Results for crystals of two elements: formation energy, mean nearest-neighbour distance and density of states near the Fermi level

Listed below are 9 crystals of two elements with their formation energy, mean nearest-neighbour distance and density of states near the Fermi level. All values were computed with SCAN using VASP.

| crystal | structure | formation energy (eV/atom) | mean nearest-neighbour distance (Å) | DOS within 0.2 eV of the Fermi level (states/eV per atom) |
|---|---|---|---|---|
| ZrN | NiAs type | −1.961 | 2.293 | 0.3 |
| Pd3Si2 | P-3m1 | −0.542 | 2.469 | 0.5 |
| Ta3Au | Pm-3n | −0.173 | 2.656 | 1.3 |
| Ta4W5 | P-3m1 | −0.115 | 2.715 | 0.5 |
| Ta2Co | antifluorite | 0.248 | 2.542 | 0.8 |
| MgAu3 | Cu3Au type | −0.478 | 2.870 | 0.3 |
| AlCo | CsCl type | −0.685 | 2.436 | 0.4 |
| TaAs | P-62m | 0.080 | 2.507 | 0.4 |
| Ti2N | rutile | −1.506 | 2.070 | 0.5 |

The largest mean nearest-neighbour distance in the table belongs to MgAu3 (2.870 Å), the smallest to Ti2N (2.070 Å). The mean nearest-neighbour distance and the formation energy broadly increase together across the table. An exception is MgAu3. With a larger mean nearest-neighbour distance than Ta2Co (2.870 Å and 2.542 Å), it has the lower formation energy (−0.478 eV/atom and 0.248 eV/atom).